Band gap, ionisation energy and electron affinity in films with (001) faces

This table covers 12 films with (001) faces. Its columns give the band gap, ionisation energy and electron affinity. The numbers come from PBE calculations run in SIESTA.

| crystal | crystal structure | film | band gap (eV) | ionisation energy (eV) | electron affinity (eV) |
|---|---|---|---|---|---|
| BaSiN2(001) | Cmce | 7.7 Å | 1.91 | 2.5 | 0.634 |
| Ba2SnO4(001) | I4/mmm | 6.6 Å | 2.43 | 3.1 | 0.712 |
| BaI2(001) | Pnma | 5.4 Å | 4.54 | 6.7 | 2.150 |
| HfO2(001) | I4_1/amd | 10.6 Å | 3.49 | 5.7 | 2.195 |
| TaAlO4(001) | C2/m | 6.2 Å | 4.27 | 6.8 | 2.550 |
| ScN(001) | rock salt | 4.5 Å | 0.48 | 3.1 | 2.602 |
| Al2O3(001) | C2/m | 11.0 Å | 2.71 | 6.6 | 3.910 |
| Ge(001) | diamond | 14.4 Å, H-capped | 0.57 | 4.5 | 3.971 |
| BaMgAg2O4(001) | – | 9 Å, Mg at the surface | 0.43 | 4.9 | 4.445 |
| VMnO4(001) | P2_1/c | 4.9 Å | 0.87 | 6.4 | 5.484 |
| Ti3S2O4(001) | – | 7 Å, S at the surface | 1.07 | 6.6 | 5.554 |
| Ta3In3Se4O8(001) | – | 8 Å, Se at the surface | 0.39 | 6.0 | 5.569 |

Let us start with the band gap. BaI2(001) has the largest band gap in the table, at 4.54 eV. Ta3In3Se4O8(001) has the smallest, at 0.39 eV. A pattern appears when we sort by electron affinity. As the electron affinity becomes larger, the band gap mostly becomes smaller. Some crystals may break the pattern. Be careful with this trend. For TaAlO4(001), the electron affinity is 2.550 eV and the band gap is 4.27 eV. For BaSiN2(001), the electron affinity is 0.634 eV and the band gap is 1.91 eV. Here the larger electron affinity comes with a band gap that is larger. Al2O3(001) and Ge(001) make an instructive pair. The electron affinity is 3.910 eV for Al2O3(001) and 3.971 eV for Ge(001). The band gap, however, is 2.71 eV for Al2O3(001) and 0.57 eV for Ge(001).